Calculated elastic constant C13, Poisson's ratio and elastic constant C44 for crystals that contain lead

The elastic constant C13, Poisson's ratio and elastic constant C44 of 8 crystals that contain lead were computed in UPET at the PET-MAD-S 1.6+D3(BJ) level and are listed here.

\begin{tabular}{lrrrr}
\hline
crystal & structure & C13 (GPa) & Poisson's ratio & C44 (GPa) \\
\hline
Si4PbC5 & I-4m2 & 121 & 0.206 & 163.09 \\
GePbC2 & P-4m2 & 91 & 0.232 & 108.36 \\
CaPbF4 & R-3m & 60 & 0.332 & 34.38 \\
Ba2SnPbF8 & P4mm & 30 & 0.282 & 19.13 \\
BaPbF4 & P4/nmm & 24 & 0.274 & 14.12 \\
SrPbI2F2 & R-3m & 9 & 0.339 & 1.81 \\
CaPb3I8 & P-3m1 & 8 & 0.288 & 4.91 \\
TiPbCl6 & R3 & 7 & 0.335 & 6.01 \\
\hline
\end{tabular}

- Of all entries, SrPbI2F2 reaches the highest Poisson's ratio (0.339) and Si4PbC5 the lowest (0.206).
- In most pairs, the crystal with the higher Poisson's ratio has the lower elastic constant C44.
- Compare CaPbF4 with BaPbF4: the Poisson's ratio is 0.332 against 0.274, while the elastic constant C44 is 34.38 GPa against 14.12 GPa, so CaPbF4 has the higher elastic constant C44 despite the higher Poisson's ratio.
- For the rest of the table the mean Poisson's ratio is 0.265, compared with 0.307 for the 4 crystals that contain fluorine.